Calculated shear modulus and lattice parameter a of crystals with the rock-salt structure

We compute the shear modulus and lattice parameter a of 9 crystals with the rock-salt structure with MACE-MPA-0, using MACE, and collect the results in the table below. The mean atomic mass does not come from the calculations but follows directly from the formula.

| crystal | shear modulus (GPa) | mean atomic mass (u) | a (Å) |
|---|---|---|---|
| LaSb | 31.5 | 130.3 | 6.5636 |
| GeS | 32.2 | 52.3 | 5.4565 |
| GeTe | 32.3 | 100.1 | 6.0088 |
| GeSe | 33.2 | 75.8 | 5.6621 |
| ScBi | 34.1 | 127.0 | 6.0217 |
| InP | 36.6 | 72.9 | 5.5266 |
| GeO | 37.5 | 44.3 | 4.7852 |
| SrO | 56.6 | 51.8 | 5.1976 |
| EuO | 61.9 | 84.0 | 5.0834 |

A higher shear modulus mostly goes with a smaller lattice parameter a in this set. Compared with GeS, ScBi has a higher shear modulus (34.1 GPa against 32.2 GPa), yet a larger lattice parameter a (6.0217 Å against 5.4565 Å), contrary to the trend.